**Table of films that contain zirconium with computed mean nearest-neighbour distance and work function**

The table below lists mean nearest-neighbour distance and work function for 9 films that contain zirconium, all calculated with r2SCAN in the unnamed code.

| crystal | crystal structure | film | mean nearest-neighbour distance (Å) | work function (eV) |
|---|---|---|---|---|
| ZrFe6Ge4(0001) | R-3m | 13.1 Å | 2.545 | 5.2 |
| Zr3AlIn2(110) | P4/mmm | 6.5 Å | 3.026 | 3.9 |
| ZrWC2(11-20) | – | 9 Å, W at the surface | 2.132 | 3.8 |
| ZrMoN2(11-20) | P-6m2 | 7.4 Å | 2.105 | 3.7 |
| ZrS(10-10) | – | 12 Å, S at the surface | 2.570 | 3.7 |
| Zr2HfTiSi4(100) | – | 8 Å, Hf at the surface | 2.515 | 3.5 |
| ZrHf2TiN4(010) | C2/m | 4.7 Å | 2.071 | 3.3 |
| ZrO(10-11) | P-62m | 7.8 Å | 2.121 | 3.2 |
| ZrTi4N5(001) | I4/m | 6.4 Å | 2.060 | 2.6 |

The work function and the mean nearest-neighbour distance move in the same direction for most of these crystals, with a larger work function generally meaning a larger mean nearest-neighbour distance. The tendency does not hold for ZrWC2(11-20) compared with ZrS(10-10). Although the work function of ZrWC2(11-20) is larger, at 3.8 eV against 3.7 eV, its mean nearest-neighbour distance of 2.132 Å is smaller than the 2.570 Å of ZrS(10-10). Of all entries, Zr3AlIn2(110) has the largest mean nearest-neighbour distance, at 3.026 Å, and ZrTi4N5(001) the smallest, at 2.060 Å.